## On the maximum atomic spin moment, mean nearest-neighbour distance and formation energy of crystals that contain iron

The following table contains the maximum atomic spin moment, mean nearest-neighbour distance and formation energy of 10 crystals that contain iron. These values were obtained by calculation with LDA, run in VASP.

| crystal | max. spin moment of an atom (μB) | mean nearest-neighbour distance (Å) | formation energy (eV/atom) |
|---|---|---|---|
| Fe2CoPtB2 (Fmm2) | 1.67 | 2.148 | -0.2271 |
| Fe2Ni9Pt (P4/mmm) | 2.66 | 2.427 | -0.0513 |
| MnFe3 (R-3m) | 1.81 | 2.360 | 0.0559 |
| MnFe2Ni8Pt (Pmmm) | 3.01 | 2.437 | -0.0604 |
| Fe4CoNiPd2 (R3m) | 2.82 | 2.375 | 0.1563 |
| Fe2SiO4 (Fmm2) | 3.25 | 1.730 | -1.8502 |
| Fe3CoNi8 (P2/m) | 2.67 | 2.424 | -0.0523 |
| Fe3NiB2 (Fmm2) | 1.56 | 2.088 | -0.3665 |
| Fe2Co2NiPd (Cm) | 2.54 | 2.430 | 0.0593 |
| FeCoC2O6 (R-3) | 3.63 | 1.442 | -1.3915 |

On the whole, where the formation energy was higher, the mean nearest-neighbour distance was larger too. Compared with MnFe2Ni8Pt, Fe4CoNiPd2 had a higher formation energy, 0.1563 eV/atom against -0.0604 eV/atom, and yet a smaller mean nearest-neighbour distance, 2.375 Å against 2.437 Å, contrary to the tendency. For the 6 crystals in the table that contain nickel, the formation energy averaged -0.0525 eV/atom. The remaining crystals averaged -0.8532 eV/atom.